Computed densities of states near the Fermi level for a set of crystals of space group P3m1

The table lists the densities of states near the Fermi level of 8 crystals of space group P3m1, calculated with r2SCAN in GPAW 26.7.0. Before these calculations, the structures had been relaxed using PBE+D3(BJ). The mean atomic mass column is derived from the formula, not from the calculations.

| crystal | mean atomic mass (u) | DOS within 0.2 eV of the Fermi level (states/eV per atom) |
|---|---|---|
| VReTe3S | 108.7 | 0.8 |
| TaBiI | 172.3 | 0.7 |
| TaAsI | 127.6 | 0.7 |
| TaSbI | 143.2 | 0.6 |
| NbReTeS3 | 83.8 | 0.6 |
| TaPC2 | 59.0 | 0.2 |
| MoSnSe2S2 | 72.8 | 0.2 |
| Ge2Se3S | 69.0 | 0.1 |

As a rule, though not always, a higher mean atomic mass comes with a higher density of states near the Fermi level. Compare TaSbI and VReTe3S: the mean atomic mass is higher for TaSbI (143.2 u as opposed to 108.7 u), yet the density of states near the Fermi level of TaSbI is lower, at 0.6 states/eV per atom against 0.8 states/eV per atom.

For TaAsI 0.7 states/eV per atom, TaSbI 0.6 states/eV per atom, TaBiI 0.7 states/eV per atom, which differ only in one element taken from successive rows of the same group, the density of states near the Fermi level does not vary monotonically. Among the 3 crystals that contain iodine, the density of states near the Fermi level averages 0.7 states/eV per atom. Among the remaining crystals it averages 0.4 states/eV per atom. The highest density of states near the Fermi level here belongs to VReTe3S (0.8 states/eV per atom), and the lowest to Ge2Se3S (0.1 states/eV per atom).